Maximum zone-centre phonon frequency without LO shift and minimum optical phonon frequency of crystals of space group P3m1

Below are maximum zone-centre phonon frequency without LO shift and minimum optical phonon frequency of 15 crystals of space group P3m1, calculated with MACE-MPA-0 using MACE 0.3.16.

| crystal | max. phonon at Γ, no LO shift (cm⁻¹) | min. optical phonon at Γ (cm⁻¹) |
|---|---|---|
| Si5GeC4 | 834.01 | 50.03 |
| MgZnHgTe3 | 246.45 | 25.09 |
| CeScO3 | 436.66 | 124.07 |
| PtSi5SnC5 | 784.83 | 56.67 |
| Ga2InBSb4 | 459.85 | 34.26 |
| Cd4Te3Se | 170.10 | 22.74 |
| AlGa2PN2 | 582.37 | 57.75 |
| NiIrRu2 | 225.22 | 97.59 |
| Si3C13 | 1178.95 | 62.19 |
| TiSnPbC | 554.46 | -32.50 |
| ZrHfSnPb3O9 | 730.93 | 24.52 |
| ZrNb2WN4 | 577.70 | 80.24 |
| FeMoSbP | 303.69 | 115.48 |
| Mg3HgTe2S2 | 347.49 | 27.28 |
| CuAgPtIr | 193.76 | 51.54 |

Minimum optical phonon frequency ranges from -32.50 cm⁻¹ for TiSnPbC up to 124.07 cm⁻¹ for CeScO3. Across these crystals, knowing the maximum zone-centre phonon frequency without LO shift says little about the minimum optical phonon frequency. For the 3 entries that contain tin, the mean minimum optical phonon frequency comes to 16.23 cm⁻¹, while the rest come to 62.35 cm⁻¹.

The table gives the phonon frequencies. Imaginary frequencies are written with a minus sign, and their presence means this form of the structure is not stable. Some of these crystals exist only on paper, and calculations like these cannot show which ones can be made.